For this report, 10 crystals that contain aluminium were studied. Their density and volume per atom, as calculated with vdW-DF-C09 in SIESTA, are shown in the table.

| crystal | structure | density (g/cm³) | volume per atom (Å³) |
|---|---|---|---|
| Ba3Al2Sn2 | Immm | 4.818 | 34.6 |
| AlIn3As2P2 | Cm | 4.664 | 26.0 |
| AlPSe4 | I-4 | 4.078 | 25.4 |
| CaAl2 | cubic Laves | 2.482 | 21.0 |
| AlP | wurtzite | 2.305 | 20.9 |
| AlGa4P5 | R3m | 3.692 | 20.7 |
| Al2PN | Amm2 | 2.840 | 14.5 |
| AlOs | CsCl type | 13.278 | 13.6 |
| Ti5Al2C3 | R-3m | 4.194 | 13.0 |
| ScAlN2 | P4/mmm | 4.143 | 10.0 |

Of the crystals in the table, AlOs has the highest density, at 13.278 g/cm³, and AlP has the lowest density, at 2.305 g/cm³. Knowing the volume per atom of a crystal here does not say much about its density. In a crystal, density equals the average mass of an atom divided by the volume each atom occupies. Using u for mass and Å³ for volume, a factor of 1.6605 converts this ratio to g/cm³.